The minimum direct gap and ionisation energy of films with (110) faces

Using VASP with PBE, the minimum direct gap and ionisation energy were computed for 15 films with (110) faces. The table below summarises the results. Prior to these calculations, PBEsol had been used to relax the crystal structures.

| crystal | crystal structure | film | minimum direct gap (eV) | ionisation energy (eV) |
|---|---|---|---|---|
| Ba3Sr2S5(110) | – | 11 Å, Sr at the surface | 1.7 | 4.09 |
| BeO(110) | P4_2/mnm | 4.9 Å | 5.1 | 7.23 |
| InAgS2(110) | I-42d | 8.2 Å | 1.3 | 5.81 |
| CaCl2(110) | fluorite | 9.4 Å | 4.6 | 6.30 |
| Mg2P2O7(110) | C2/m | 10.0 Å | 5.0 | 7.37 |
| GaP(110) | – | 10 Å, P at the surface | 1.7 | 5.31 |
| CdTe(110) | zinc blende | 13.8 Å | 1.3 | 5.21 |
| Li3Al3Br2F10(110) | – | 9 Å, Br at the surface | 4.6 | 7.34 |
| Zn2SO(110) | P4/mmm | 7.1 Å | 1.6 | 5.12 |
| TaBiO4(110) | I4_1/amd | 10.5 Å | 3.2 | 7.35 |
| InAs(110) | zinc blende | 8.6 Å | 0.9 | 4.88 |
| Lu2Si2O7(110) | C2/m | 5.3 Å | 3.6 | 6.41 |
| HgTe(110) | zinc blende | 6.9 Å | 0.8 | 4.84 |
| SiGe(110) | zinc blende | 3.9 Å, H-capped | 2.2 | 4.97 |
| TiO2(110) | – | 8 Å, O at the surface | 2.6 | 6.93 |

No crystal in the table exceeded BeO(110) in minimum direct gap (5.1 eV), and none fell below HgTe(110) (0.8 eV). The table showed a tendency for the ionisation energy to be higher in crystals where the minimum direct gap was larger. One exception was SiGe(110), whose minimum direct gap of 2.2 eV was larger than the 1.3 eV of InAgS2(110), while its ionisation energy, 4.97 eV, was lower than that of InAgS2(110), 5.81 eV.